The table lists the density of states near the Fermi level and work function of 9 films with (010) faces that contain molybdenum. All values were calculated with PBEsol in CP2K. The geometries used here come from an earlier relaxation with r2SCAN.

```
crystal	crystal structure	film	DOS within 0.2 eV of the Fermi level (states/eV per atom)	work function (eV)
Mo2Si3Ge(010)	Amm2	9.1 Å	0.4	4.316
Ta2WMoSi8(010)	Cmm2	8.0 Å	0.5	4.428
Ti2WMoC4(010)	C2/m	7.6 Å	0.5	4.187
TiMo3N2(010)	Imm2	6.3 Å	0.7	3.652
WMo2(010)	Fmmm	11.1 Å	0.8	4.860
Ta2MoCN2(010)	Amm2	4.5 Å	0.9	4.455
TaWMo3(010)	Cm	6.7 Å	1.0	4.669
Ta2WMo2(010)	Fmmm	6.9 Å	1.0	4.969
NbWMo(010)	Fmm2	4.5 Å	1.1	4.677
```

In this table, work function and density of states near the Fermi level mostly rise together. A few crystals may depart from this. The trend does not hold for Mo2Si3Ge(010) and TiMo3N2(010). Mo2Si3Ge(010) has a larger work function than TiMo3N2(010) (4.316 eV and 3.652 eV). Its density of states near the Fermi level of 0.4 states/eV per atom is still lower than the 0.7 states/eV per atom of TiMo3N2(010). The mean work function is 4.632 eV for the 6 crystals that contain tungsten. It is 4.141 eV for all other crystals listed.